Below are the band gaps of 10 crystals that contain zinc. They were calculated with VASP 6.6.1, using mBJ. The crystal structures had been relaxed with PBE before these calculations. Mean atomic masses were taken from the formulas and did not come from the calculations.

<table>
<tr><th>crystal</th><th>structure</th><th>band gap (eV)</th><th>mean atomic mass (u)</th></tr>
<tr><td>ZnCdHgTe3</td><td>P3m1</td><td>0.9</td><td>127</td></tr>
<tr><td>HgZnTe2</td><td>P-4m2</td><td>0.9</td><td>130</td></tr>
<tr><td>Zn5Te3Se2</td><td>R3m</td><td>1.8</td><td>87</td></tr>
<tr><td>Mg3Zn3Hg2Se4S4</td><td>P1</td><td>2.2</td><td>70</td></tr>
<tr><td>Zn3Ga2GeO8</td><td>Cm</td><td>2.6</td><td>38</td></tr>
<tr><td>K2Zn3P2I2</td><td>Ima2</td><td>3.2</td><td>66</td></tr>
<tr><td>ZnSiN2</td><td>R-3m</td><td>3.5</td><td>30</td></tr>
<tr><td>Zn3SiO5</td><td>P4/nmm</td><td>3.6</td><td>34</td></tr>
<tr><td>ZnSiN2</td><td>Pna2_1</td><td>4.3</td><td>30</td></tr>
<tr><td>HfZnCdGeO6</td><td>R3</td><td>4.3</td><td>52</td></tr>
</table>

The mean band gap was 1.2 eV for the 3 crystals that contain tellurium, and 3.4 eV for the rest. As a tendency, the band gap was smaller for crystals with a higher mean atomic mass. HfZnCdGeO6 was an exception when compared with ZnSiN2 (R-3m). Its mean atomic mass was higher, 52 u against 30 u, and yet its band gap was larger, 4.3 eV against 3.5 eV.